Calculated mean nearest-neighbour distance, surface energy and work function of films that contain niobium

Below are the mean nearest-neighbour distance, surface energy and work function of 7 films that contain niobium. All values were calculated with LDA in VASP.

| crystal | crystal structure | film | mean nearest-neighbour distance (Å) | surface energy (J/m²) | work function (eV) |
|---|---|---|---|---|---|
| TaNb2CN2(010) | Immm | 6.6 Å | 2.109 | 1.802 | 3.65 |
| NbAlRu2(110) | Heusler | 4.3 Å | 2.505 | 2.767 | 4.88 |
| Nb2AsP(010) | Imm2 | 10.1 Å | 2.499 | 2.877 | 4.81 |
| TiNb2Al9(100) | C2/m | 6.8 Å | 2.636 | 1.931 | 4.53 |
| TaNbC2(110) | P4/mmm | 4.4 Å | 2.119 | 2.059 | 3.72 |
| TaNbAsP(100) | Imm2 | 10.0 Å | 2.476 | 2.835 | 4.86 |
| NbW(010) | Cmmm | 6.7 Å | 2.720 | 3.139 | 4.93 |

The mean nearest-neighbour distance ranged from 2.109 Å for TaNb2CN2(010) to 2.720 Å for NbW(010). As a tendency, crystals with a larger mean nearest-neighbour distance also showed a larger work function. One exception was TiNb2Al9(100): its mean nearest-neighbour distance was larger than that of TaNbAsP(100) (2.636 Å against 2.476 Å), yet its work function was smaller (4.53 eV against 4.86 eV).